Table of density of states near the Fermi level and work function for films with (11-20) faces

I calculated the density of states near the Fermi level and work function of 10 films with (11-20) faces with PBEsol, using SIESTA 5.4.2, and put the results in the table below. I took the crystal structures from an earlier relaxation with r2SCAN and did not relax them again.

```
crystal          crystal structure    film  DOS within 0.2 eV of the Fermi level (states/eV per atom)  work function (eV)
Hf2CN(11-20)                  R-3m   4.8 Å                                                      0.527                 3.1
CaSi2(11-20)                  R-3m   7.7 Å                                                      0.286                 3.3
HfTaN2(11-20)                P-6m2   9.0 Å                                                      0.492                 3.7
V2SiC(11-20)                  R-3m   5.7 Å                                                      0.820                 3.8
ScAuSi(11-20)                P-6m2   8.4 Å                                                      0.534                 4.0
NaCu4S4(11-20)               P-3m1   3.8 Å                                                      0.287                 4.3
Si3C(11-20)                   P3m1  10.1 Å                                                      0.146                 4.5
Ni4PdPt2(11-20)                R3m   6.6 Å                                                      1.805                 4.7
Si5C3(11-20)                  P3m1   7.9 Å                                                      0.213                 4.7
PtRu(11-20)                WC type   5.5 Å                                                      1.667                 4.8
```

I get the largest work function for PtRu(11-20), 4.8 eV, and the smallest work function for Hf2CN(11-20), 3.1 eV. In this set, the work function and the density of states near the Fermi level don't seem to be connected in any obvious way.